## Crystals of space group P4/mmm: volumes per atom

For 11 crystals of space group P4/mmm, we calculated the volumes per atom with RPBE, using VASP 6.6.1. The results are collected in the table below. Keep in mind that the mean atomic mass comes from the formula alone, not from the calculations.

```
crystal  mean atomic mass (u)  volume per atom (Å³)
FePt                      125                  14.3
NbRh                       98                  16.1
ZrB                        51                  17.6
CuO                        40                  12.0
TaSbSe                    127                  25.2
Al2Cu                      39                  16.8
TiPd                       77                  16.0
TiO                        32                  17.4
AlRu                       64                  13.8
FeSi2                      37                  12.7
CaF2                       26                  14.9
```

TaSbSe has the largest volume per atom in the table, 25.2 Å³, and CuO the smallest, 12.0 Å³. In this table, the mean atomic mass and the volume per atom show no clear relation. The mean atomic mass barely separates FePt and TaSbSe, at 125 u and 127 u. The volume per atom does: 14.3 Å³ against 25.2 Å³.